### Computed distance to the site's neighbours and change in volume per atom in a set of point defects in crystals that contain aluminium

The table below lists distance to the site's neighbours and change in volume per atom for 7 point defects in crystals that contain aluminium, calculated with LDA in VASP.

| crystal | crystal structure | defect | mean distance to neighbours (Å) | change in volume (%) |
|---|---|---|---|---|
| Ta3AlC2 | P6_3/mmc | Ga-doped, cell of 48 atoms | 2.938 | -0.1 |
| AlGa4Sb5 | R3m | As-doped, cell of 30 atoms | 2.482 | -1.3 |
| Al5InN6 | P3m1 | 16.7% C | 2.094 | 1.2 |
| Sc7AlN8 | Cmmm | Hf-doped, cell of 32 atoms | 2.197 | 0.0 |
| Al10WMo | P312 | Pb-doped, cell of 36 atoms | 2.854 | 2.0 |
| MgSc4Al2Cd | R-3m | In-doped, cell of 32 atoms | 2.953 | -0.1 |
| TiAlRu2 | Heusler | Cd-doped, cell of 32 atoms | 2.670 | 1.2 |

Among these crystals the change in volume per atom is largest for Pb-doped Al10WMo (2.0 %) and smallest for As-doped AlGa4Sb5 (-1.3 %). A plot of the change in volume per atom against the distance to the site's neighbours for these crystals would show no clear trend.